## The ionisation energy, electron affinity and band gap of films that contain aluminium

Using GPAW and the PBE+D3 method, we computed the ionisation energy, electron affinity and band gap for 9 films that contain aluminium, and the table gathers them in one place. Before these calculations, each structure was relaxed with another method, PBE.

| crystal | crystal structure | film | ionisation energy (eV) | electron affinity (eV) | band gap (eV) |
|---|---|---|---|---|---|
| AlGa2As2N(010) | Imm2 | 7.7 Å | 4.434 | 4.25 | 0.2 |
| AlGaSbAs(11-20) | P3m1 | 8.5 Å | 4.926 | 3.75 | 1.2 |
| Al2SbAs(11-20) | R3m | 8.5 Å | 4.912 | 3.95 | 1.0 |
| Al2O3(0001) | R-3c | 17.5 Å | 6.515 | 1.72 | 4.8 |
| AlH3(11-20) | R-3c | 4.5 Å | 6.403 | 3.38 | 3.0 |
| AlB3N4(11-20) | P3m1 | 6.8 Å | 5.364 | 3.11 | 2.2 |
| AlN(10-10) | P6_3/mmc | 8.6 Å | 4.755 | 3.01 | 1.7 |
| AlGaSbP(11-20) | R3m | 4.1 Å | 5.364 | 3.68 | 1.7 |
| Al2PN(11-20) | P3m1 | 7.0 Å | 5.325 | 3.79 | 1.5 |

As a rule of thumb, the electron affinity runs against the band gap here. A crystal whose band gap is larger mostly has an electron affinity that is smaller. One exception is AlH3(11-20). Its band gap of 3.0 eV is larger than the 1.7 eV of AlN(10-10), but its electron affinity, at 3.38 eV, is larger than that of AlN(10-10), at 3.01 eV. The largest band gap belongs to Al2O3(0001) (4.8 eV), while AlGa2As2N(010) has the smallest (0.2 eV). Of the crystals in the table, 3 contain arsenic. Their mean band gap is 0.8 eV, against 2.5 eV for the others.